### Calculated band gaps of crystals of space group P3m1

For 9 crystals of space group P3m1, the table gives the band gaps obtained from WC calculations in SIESTA 5.4.2. Structures used here come from an earlier relaxation with PBEsol. Unlike the other columns, the mean atomic mass comes from the formula rather than from the calculations.

```
crystal     band gap (eV)  mean atomic mass (u)
GeSn2Te2Se            0.2                 107.4
AlGa7As8              0.6                  69.7
Si2Ge3Sn              0.0                  65.5
CaZn5CdFe5            0.0                  63.2
AlGa2AsP2             1.5                  50.5
HfTi3Nb2N6            0.0                  49.3
AlGa7P8               1.3                  47.7
AlGa7N8               2.1                  39.2
MgZn2CuO4             0.0                  35.3
```

Along the series AlGa7N8 2.1 eV, AlGa7P8 1.3 eV, AlGa7As8 0.6 eV, where one element moves down its group, the band gap falls at each step. Between the band gap and the mean atomic mass, no clear relation can be seen in these results. Averaged over the 4 crystals that contain gallium, the band gap comes to 1.4 eV. For the others the mean is 0.0 eV.